Here are 6 point defects in crystals that contain silicon, each with its distance to the site's neighbours, maximum gap near the Fermi level and change in volume per atom as calculated using PBEsol in Quantum ESPRESSO 7.5.

```
crystal	crystal structure	defect	mean distance to neighbours (Å)	max. gap near the Fermi level (eV)	change in volume (%)
Si3N4	I-43d	B-doped, cell of 28 atoms	1.602	3.535	-2.6
Si3Bi2O9	P6_3/m	Sb-doped, cell of 28 atoms	2.044	3.503	-0.6
SiO2	C2	F-doped, cell of 36 atoms	1.853	2.630	-1.6
SiGeO4	P2_1/c	25% In	2.054	2.408	7.4
SiC	wurtzite	B-doped, cell of 36 atoms	1.939	1.802	1.3
Cd4SiGeO8	P3m1	6.25% F	1.656	0.787	2.6
```

Of all the crystals here, B-doped Si3N4 has the largest maximum gap near the Fermi level, at 3.535 eV, and Cd4SiGeO8 with 6.25% F the smallest maximum gap near the Fermi level, at 0.787 eV. On the whole, crystals with a larger change in volume per atom have a smaller maximum gap near the Fermi level, though the rule is not strict. The trend is not without exceptions. The change in volume per atom of Sb-doped Si3Bi2O9 is larger than that of F-doped SiO2, −0.6 % compared with −1.6 %, but the maximum gap near the Fermi level of Sb-doped Si3Bi2O9 is larger: 3.503 eV against 2.630 eV.